We calculate the band gaps of 9 crystals of space group F-43m that contain gallium with r2SCAN, using GPAW 26.7.0, and collect the values in the table below. For the structures, we rely on a prior relaxation with PBE. Unlike the other values, the mean atomic mass follows from the formula and requires no calculation.

| crystal | band gap (eV) | mean atomic mass (u) |
|---|---|---|
| MnGaPtOs | 0.0 | 127.49 |
| CaGa5 | 0.0 | 64.78 |
| GaAlP2 | 1.9 | 39.66 |
| GaAlN2 | 3.2 | 31.18 |
| MnGaPtRu | 0.0 | 105.20 |
| CsKGaAgF6 | 3.0 | 46.36 |
| GaCo4AuS8 | 0.9 | 54.21 |
| GaAlAs2 | 1.1 | 61.64 |
| V4GaS8 | 0.0 | 40.77 |

On the whole, the band gap falls as the mean atomic mass rises, with some exceptions. GaAlAs2 and V4GaS8 go against this tendency: GaAlAs2 has the higher mean atomic mass (61.64 u against 40.77 u), yet its band gap is larger (1.1 eV against 0.0 eV). Averaged over the 3 crystals that contain aluminium, the band gap is 2.1 eV, compared with 0.7 eV for the rest. The band gap decreases steadily along GaAlN2 3.2 eV, GaAlP2 1.9 eV, GaAlAs2 1.1 eV, where one element moves down its group of the periodic table.